The following table covers 11 crystals that contain palladium and gives their Fermi velocity and mean nearest-neighbour distance as calculated with PBE in GPAW.

| crystal | structure | mean Fermi velocity (×10⁵ m/s) | mean nearest-neighbour distance (Å) |
|---|---|---|---|
| PdSi | rock salt | 9.344 | 2.5311 |
| Al2CuPd | P-3m1 | 8.494 | 2.5379 |
| Li2GaPd | F-43m | 8.438 | 2.6469 |
| InAuPdGe | P3m1 | 8.103 | 2.6733 |
| InCuAuPd | P3m1 | 8.036 | 2.6605 |
| In2Pd | R3m | 7.570 | 2.7933 |
| PdPtSi | half-Heusler | 6.203 | 2.4859 |
| Ca2CdPd | Amm2 | 4.861 | 2.9993 |
| MnPd | R-3m | 4.780 | 2.6999 |
| Hf2Pd | I4/mmm | 4.476 | 2.8927 |
| NbPd3 | I4/mmm | 4.406 | 2.7791 |

At 2.9993 Å, the mean nearest-neighbour distance of Ca2CdPd is the largest in the set. PdPtSi has the smallest, 2.4859 Å. In general, where the Fermi velocity is higher, the mean nearest-neighbour distance is smaller. One exception is Li2GaPd compared with PdPtSi. Its Fermi velocity is higher (8.438 ×10⁵ m/s against 6.203 ×10⁵ m/s), while its mean nearest-neighbour distance is larger (2.6469 Å against 2.4859 Å). Ca2CdPd also breaks the pattern. It has the higher Fermi velocity (4.861 ×10⁵ m/s against 4.406 ×10⁵ m/s for NbPd3), yet its mean nearest-neighbour distance is larger (2.9993 Å against 2.7791 Å).